Below are 8 point defects in crystals that contain phosphorus. For each, the table gives distance to the site's neighbours and substitution energy, calculated with PBE in the unnamed code.

| crystal | crystal structure | defect | mean distance to neighbours (Å) | substitution energy (eV) |
|---|---|---|---|---|
| NbP | I4_1md | Zr-doped, cell of 36 atoms | 2.5982 | -0.255 |
| NaSnP | Cmc2_1 | Ge-doped, +1% biaxial strain in the (10-10) plane, cell of 24 atoms | 2.8656 | 1.220 |
| AlBP2 | P3m1 | Mg-doped, cell of 36 atoms | 2.3944 | 0.951 |
| NbCrP | Pnma | Mn-doped, cell of 24 atoms | 2.6702 | -0.403 |
| Al2GaP3 | Cm | Sn-doped, cell of 24 atoms | 2.5750 | 1.987 |
| MnPTe3 | – | Ge-doped, sheet, cell of 30 atoms | 2.5377 | -0.613 |
| Ta2AsP | Imm2 | Se-doped, cell of 36 atoms | 2.6162 | 1.031 |
| Ga4In2Sb5P | Pm | Ge-doped, cell of 24 atoms | 2.5246 | 0.419 |

Compare the two ends. Sn-doped Al2GaP3 shows the highest substitution energy, 1.987 eV. Ge-doped MnPTe3 shows the lowest substitution energy, -0.613 eV. Substitution energy and distance to the site's neighbours do not follow each other in any clear way in this set.